Density, band gap and volume per atom for a set of crystals of space group I-4

Calculated with PBEsol in VASP, the density, band gap and volume per atom of 9 crystals of space group I-4 are collected in the table below. Unlike the other columns, the mean atomic mass is taken from the formula rather than calculated.

| crystal | mean atomic mass (u) | density (g/cm³) | band gap (eV) | volume per atom (Å³) |
|---|---|---|---|---|
| ScNO4 | 20 | 3.4 | 2.9 | 9.981 |
| HfSi4GeSb8 | 96 | 6.1 | 0.0 | 25.949 |
| ZnCu2SnO4 | 47 | 6.1 | 0.0 | 12.756 |
| LiLaW2S8 | 64 | 4.6 | 0.9 | 23.084 |
| MgAg2SnTe4 | 109 | 5.5 | 0.2 | 32.638 |
| ZrZnCuAgSe4 | 80 | 5.6 | 0.8 | 23.927 |
| BeAu2SnS4 | 81 | 6.6 | 0.0 | 20.327 |
| TaVAl2O8 | 34 | 6.1 | 2.0 | 9.442 |
| NaLiGa2S4 | 37 | 2.9 | 2.9 | 21.359 |

By and large, mean atomic mass increases along with volume per atom across these crystals. Compare LiLaW2S8 with BeAu2SnS4. The volume per atom of LiLaW2S8 is larger (23.084 Å³ against 20.327 Å³), yet its mean atomic mass (64 u) is lower than that of BeAu2SnS4 (81 u). Splitting the table, the 3 crystals that contain oxygen average 10.726 Å³ in volume per atom, while the remaining ones average 24.547 Å³.

As a rule, PBEsol gives band gaps below the measured ones.